# Computed elastic constant C13, mean nearest-neighbour distance and lattice parameter c: crystals of space group R-3

This table holds calculated elastic constant C13, mean nearest-neighbour distance and lattice parameter c of 6 crystals of space group R-3. Method: AM05, program: SIESTA. The mean atomic mass is not a calculated result. It follows from the formula.

| crystal | C13 (GPa) | mean atomic mass (u) | mean nearest-neighbour distance (Å) | c (Å) |
|---|---|---|---|---|
| LiBiCl6 | 15 | 53.58 | 2.56 | 17.1590 |
| LiBiF6 | 25 | 41.24 | 2.04 | 14.2793 |
| BaSnO3 | 54 | 60.81 | 2.21 | 17.2248 |
| CaSnO3 | 70 | 41.36 | 2.13 | 15.3080 |
| Sc2GaInO6 | 71 | 37.04 | 2.05 | 15.1688 |
| Li2TaSbO6 | 103 | 41.26 | 1.98 | 13.7822 |

Crystals with a larger mean nearest-neighbour distance mostly have a lower elastic constant C13. The trend fails for CaSnO3 against LiBiF6. Mean nearest-neighbour distance: 2.13 Å and 2.04 Å. Elastic constant C13: 70 GPa and 25 GPa. So CaSnO3 has the larger mean nearest-neighbour distance, yet its elastic constant C13 is higher. The highest elastic constant C13 belongs to Li2TaSbO6 (103 GPa), the lowest to LiBiCl6 (15 GPa).